## Calculated density, volume per atom and density of states near the Fermi level of crystals of space group I4/mmm

This table gives the density, volume per atom and density of states near the Fermi level of 9 crystals of space group I4/mmm. The values come from PBE calculations run in VASP. The mean atomic mass follows directly from the formula of each crystal.

```
crystal,density (g/cm³),mean atomic mass (u),volume per atom (Å³),DOS within 0.2 eV of the Fermi level (states/eV per atom)
Pt3W,20.595,192,15.5,0.7
Fe3Pt2,13.736,112,13.5,0.8
Hf3TiN4,11.811,80,11.2,0.4
FeNi3,8.678,58,11.1,1.0
Cu2Sn,8.438,82,16.1,0.3
HfSi2,8.043,78,16.1,0.7
MnAl4Pt,5.907,60,16.8,0.4
Li4AsI,2.803,38,22.7,0.1
LiAl3,2.227,22,16.4,0.3
```

The largest value of the volume per atom is 22.7 Å³, for Li4AsI. The smallest is 11.1 Å³, for FeNi3. The density mostly falls as the volume per atom rises. Crystals with a larger volume per atom usually show a lower density. Against the trend, the density of Pt3W is higher than that of FeNi3, at 20.595 g/cm³ against 8.678 g/cm³. This holds although the volume per atom of Pt3W is larger, at 15.5 Å³ against 11.1 Å³. Density is mean atomic mass over volume per atom. Pt3W has more volume per atom than FeNi3. Its mean atomic mass is higher, at 192 u against 58 u. This outweighs the volume, so Pt3W is denser.